Table of minimum optical phonon frequency and density for crystals that contain calcium

This entry collects minimum optical phonon frequency and density for 10 crystals that contain calcium. None of the values is measured: I calculated all of them in SevenNet with SevenNet-0+D3(BJ).

| crystal | structure | min. optical phonon at Γ (cm⁻¹) | density (g/cm³) |
|---|---|---|---|
| CaZnCl4 | P2/m | 68.98 | 2.8 |
| CaZr2PbO6 | P4/mmm | -203.80 | 6.1 |
| SrCa2Zr2Nb2O12 | R-3m | -198.82 | 4.5 |
| SrCa2SnF8 | P4mm | -115.13 | 4.0 |
| CaPbF4 | P4/nmm | -104.14 | 5.7 |
| CaCdH4O4 | P2/m | 88.76 | 3.5 |
| CaZrI2O2 | P4mm | 60.06 | 5.3 |
| Ca2Si | Pnma | 79.38 | 2.3 |
| SrCaZr2O6 | Amm2 | -96.27 | 4.6 |
| CaZrAl2O6 | R32 | -201.01 | 4.7 |

- Of the crystals listed, CaZr2PbO6 has the highest density, 6.1 g/cm³, and Ca2Si the lowest, 2.3 g/cm³.
- Where one crystal has a higher minimum optical phonon frequency than another, its density is usually lower.
- The tendency does not hold for CaZrI2O2 and SrCa2Zr2Nb2O12: with 60.06 cm⁻¹ the minimum optical phonon frequency of CaZrI2O2 is higher than the -198.82 cm⁻¹ of SrCa2Zr2Nb2O12, while the density of CaZrI2O2, 5.3 g/cm³, is higher than that of SrCa2Zr2Nb2O12, 4.5 g/cm³.
- Taking only the 5 crystals that contain zirconium, I get a mean density of 5.0 g/cm³. For the rest the mean is 3.7 g/cm³.

A negative entry in the phonon table is not a true negative frequency but an imaginary one, and it tells me that the structure cannot be stable in this form.